### Overview of the calculated maximum gap near the Fermi level and maximum atomic spin moment of point defects in crystals that contain oxygen

Calculations with revPBE+D3(BJ) in Quantum ESPRESSO were carried out for 6 point defects in crystals that contain oxygen. The resulting maximum gap near the Fermi level and maximum atomic spin moment are summarized in the table. The calculations were carried out on structures that had already been relaxed with PBE.

```
crystal    crystal structure                                      defect  max. gap near the Fermi level (eV)  max. spin moment of an atom (μB)
Li3PO4                Pmn2_1                 P vacancy, cell of 31 atoms                                 3.6                               1.2
Ca3SiO5                  R3m                  Cu-doped, cell of 27 atoms                                 2.3                               0.5
MgZnO2                  P3m1  Zn vacancy (site 1 of 2), cell of 31 atoms                                 1.9                               0.4
Al3GaO6                   R3                  Hg-doped, cell of 40 atoms                                 3.0                               0.2
AsPO4                      –            F-doped, sheet, cell of 24 atoms                                 2.2                               0.2
NaLiCl2O8               Amm2                  Te-doped, cell of 24 atoms                                 3.3                               0.2
```

For the crystals considered here, maximum atomic spin moment and maximum gap near the Fermi level vary largely independently of each other. The largest maximum gap near the Fermi level in the table is found for the P vacancy in Li3PO4 (3.6 eV), and the smallest maximum gap near the Fermi level for the Zn vacancy in MgZnO2 (1.9 eV).